Crystals of space group P-3m1: transverse speed of sound and formation energy

The table lists transverse speed of sound and formation energy for 12 crystals of space group P-3m1, calculated with PBEsol in Quantum ESPRESSO 7.5.

```
crystal   transverse speed of sound (km/s)  formation energy (eV/atom)
La2SO2                               3.010                      -3.229
CsRb2I3                              1.313                      -1.653
Hf2TaC2N                             3.838                      -1.279
KTlI2                                1.085                      -1.167
BaMg2Sb2                             2.394                      -0.786
Be2AlRh3                             3.679                      -0.780
Y3Cu2Au                              2.170                      -0.439
CsAu3Se2                             0.885                      -0.390
Ga3NiRu2                             2.982                      -0.376
SrIn2H2                              2.267                      -0.326
CaAl2Si2                             4.130                      -0.310
Ba3ZnCd2                             1.645                      -0.240
```

No pattern connecting formation energy and transverse speed of sound emerges from this table. The highest formation energy belongs to Ba3ZnCd2, at -0.240 eV/atom, and the lowest formation energy to La2SO2, at -3.229 eV/atom.